**Summary of density and band gap across crystals of four elements**

The table lists density and band gap for 15 crystals of four elements, calculated with PBEsol in VASP 6.6.1.

\begin{tabular}{lrr}
\hline
crystal & density (g/cm³) & band gap (eV) \\
\hline
Mg3HgSeS3 (P3m1) & 3.9 & 1.192 \\
TiNi2RuSi8 (Cmmm) & 4.8 & 0.000 \\
Al3In3Sb5N (Pm) & 5.3 & 0.000 \\
ScGaCdC2 (P-4m2) & 5.4 & 0.000 \\
NaZnCuTe2 (P-4m2) & 5.4 & 0.429 \\
LuY3Al2O9 (P31m) & 5.7 & 3.884 \\
Cd8Te6SeS (F-43m) & 5.7 & 0.495 \\
BaCaMg4Bi4 (P2/m) & 5.9 & 0.414 \\
LuY2ScO6 (I-42m) & 5.9 & 1.671 \\
Ge4SnTe2Se3 (R3m) & 6.1 & 0.279 \\
SrLaGaO4 (I4mm) & 6.5 & 3.256 \\
GaIn3Bi3As (Pmm2) & 6.9 & 0.000 \\
Zr4CdGeC2 (P-6m2) & 7.0 & 0.000 \\
ZrHf2NbSi4 (Pmmm) & 8.1 & 0.000 \\
Sr2AlCdHg4 (R-3m) & 9.5 & 0.000 \\
\hline
\end{tabular}

The density ranges from 3.9 g/cm³ for Mg3HgSeS3 to 9.5 g/cm³ for Sr2AlCdHg4. Across these entries the band gap and the density vary without a clear pattern between them.